Crystals that contain zirconium: computed refractive index and effective hole mass

We calculated refractive index and effective hole mass for 18 crystals that contain zirconium with LDA in VASP 6.6.1, and the results are collected in the table below. These results say nothing about whether each crystal can be made. A few of them exist only on paper.

```
crystal	long-wavelength refractive index	hole mass (mₑ)
Zr2GeSnO8 (Immm)	2.18	1.6
Ca2ZrPbO6 (P4/mmm)	2.19	0.8
ZrHf3O8 (P2/m)	2.20	1.9
ZrGeO4 (Cmmm)	2.21	1.6
ZrTiO4 (I-4m2)	2.37	2.5
Ba2ZrTiO6 (Fm-3m)	2.38	1.1
Ba2ZrTiO6 (P4/mmm)	2.39	1.2
ZrO2 (fluorite)	2.41	0.7
ZrTiGe2O6 (I4mm)	2.51	0.6
Li2ZrMoO6 (R-3)	2.52	1.9
Zr2SnPbO6 (Pmm2)	2.53	0.5
ZrTiGe2O6 (P4mm)	2.55	0.6
ZrTiPb2O6 (P4mm)	2.61	0.5
ZrTiSn2O6 (P4mm)	2.67	0.5
Zr2SN2 (P6_3/mmc)	3.13	0.4
ZrPtGe (half-Heusler)	4.14	0.4
MgZrAlIr (F-43m)	4.40	0.6
MgZrInIr (F-43m)	4.48	0.6
```

- The highest refractive index in the table belongs to MgZrInIr, at 4.48, and the lowest to Zr2GeSnO8, at 2.18.
- Sorting by refractive index mostly sorts by effective hole mass in reverse: crystals with a higher refractive index generally show a smaller effective hole mass.
- Compare Li2ZrMoO6 with Ca2ZrPbO6: Li2ZrMoO6 has the higher refractive index, 2.52 against 2.19, and still its effective hole mass is larger, 1.9 mₑ against 0.8 mₑ.
- For Li2ZrMoO6 and Zr2SnPbO6 the refractive index is almost equal (2.52 vs. 2.53), whereas the effective hole mass is clearly different (1.9 mₑ vs. 0.5 mₑ).